For 13 crystals that contain oxygen, LAK calculations in VASP 6.6.1 yield the volume per atom, minimum direct gap and density shown in the table. The mean atomic mass does not come from the calculations. It follows directly from the formula.

| crystal | structure | mean atomic mass (u) | volume per atom (Å³) | minimum direct gap (eV) | density (g/cm³) |
|---|---|---|---|---|---|
| SiO2 | Pa-3 | 20.03 | 7.377 | 5.5 | 4.51 |
| SiO2 | P6_322 | 20.03 | 15.518 | 5.8 | 2.14 |
| NaSiNO | R3m | 20.27 | 16.456 | 0.5 | 2.05 |
| TiSiO4 | P-42_1m | 23.32 | 9.217 | 2.1 | 4.20 |
| Sc2Ge2O7 | C2/m | 31.56 | 12.772 | 5.1 | 4.10 |
| HfTi2SiO8 | Pmmm | 35.86 | 10.559 | 1.8 | 5.64 |
| NaYO2 | R-3m | 35.97 | 13.949 | 5.2 | 4.28 |
| LaYAl2O6 | Imm2 | 37.78 | 10.767 | 4.8 | 5.83 |
| MgSnO3 | cubic perovskite | 38.20 | 12.770 | 2.9 | 4.97 |
| NaLaZr2O6 | P4/mmm | 44.03 | 14.236 | 4.0 | 5.14 |
| SnO2 | P3_221 | 50.24 | 17.055 | 2.4 | 4.89 |
| Lu2NbAlO7 | Cm | 52.89 | 14.526 | 4.4 | 6.05 |
| ScBiO3 | cubic perovskite | 60.39 | 13.669 | 1.4 | 7.34 |

The density and the mean atomic mass mostly increase together across the table. One exception is SiO2 (Pa-3) compared with Sc2Ge2O7. Its density is higher (4.51 g/cm³ against 4.10 g/cm³), while its mean atomic mass is lower (20.03 u against 31.56 u). The crystal Sc2Ge2O7 is less dense than SiO2 (Pa-3) even though its atoms are heavier. They take up more room, 12.772 Å³ per atom against 7.377 Å³, and since density is mean atomic mass divided by volume per atom, the extra room accounts for the difference. For the 5 crystals that contain silicon, the density averages 3.71 g/cm³. The rest average 5.33 g/cm³.